**Crystals that contain germanium: minimum direct gaps**

The table below gives calculated minimum direct gaps for 14 crystals that contain germanium, obtained with WC as implemented in GPAW. The crystal structures had been relaxed beforehand with PBEsol, not with the method used for these calculations. Unlike the other columns, the mean atomic mass comes straight from the composition and involves no calculation of the crystal.

| crystal | structure | mean atomic mass (u) | minimum direct gap (eV) |
|---|---|---|---|
| Si3GeO8 | P3 | 23.7 | 4.827 |
| Si2GeO6 | C222 | 25.0 | 4.716 |
| ZrHfGe2O8 | I-4 | 45.2 | 4.137 |
| Si2GeN4 | P2_1/m | 26.4 | 3.790 |
| Si3Ge3N8 | Pm | 29.6 | 3.355 |
| ZrSiGe2O8 | Cmmm | 32.7 | 2.101 |
| GeTeO4 | Cmmm | 44.0 | 1.578 |
| GeO2 | rutile | 34.9 | 1.508 |
| Zn2GeSnO6 | R3 | 41.8 | 1.390 |
| Si5Ge | Imm2 | 35.5 | 0.926 |
| GeSn3O8 | I-42m | 46.4 | 0.894 |
| ZnGe2SnN4 | Cm | 48.2 | 0.790 |
| GeSnO4 | Cmmm | 42.6 | 0.683 |
| Si2Ge | I-4m2 | 42.9 | 0.512 |

The values of minimum direct gap span from 0.512 eV (Si2Ge) up to 4.827 eV (Si3GeO8). In most cases, the entries with a larger minimum direct gap are those with a lower mean atomic mass. The trend does not hold for ZrHfGe2O8 and GeO2. Although ZrHfGe2O8 has the larger minimum direct gap of the two (4.137 eV versus 1.508 eV), its mean atomic mass of 45.2 u is higher than that of GeO2 (34.9 u).